### Calculated minimum direct gaps of crystals of space group Immm

For 8 crystals of space group Immm, we calculated the minimum direct gaps with LDA, using GPAW 26.7.0, and gathered the results in the table. For the geometry, an earlier relaxation with PBE was used. The mean atomic mass is simply worked out from the formula, not calculated like the other properties.

| crystal | minimum direct gap (eV) | mean atomic mass (u) |
|---|---|---|
| Pb3Se2S | 0.3 | 135 |
| Sc2InN3 | 1.5 | 41 |
| Na4AgCl5 | 2.7 | 38 |
| Al2InN3 | 2.2 | 35 |
| Sc2GaN3 | 1.6 | 34 |
| TiGe3O8 | 1.3 | 33 |
| HfSi3O8 | 3.2 | 33 |
| Sc2AlN3 | 1.5 | 26 |

No crystal in the table exceeds the minimum direct gap of HfSi3O8, at 3.2 eV, and none falls below that of Pb3Se2S, at 0.3 eV. There is no clear trend linking mean atomic mass and minimum direct gap among these crystals. Moving one element down its group gives Sc2AlN3 1.5 eV, Sc2GaN3 1.6 eV, Sc2InN3 1.5 eV. The minimum direct gap neither rises nor falls all the way.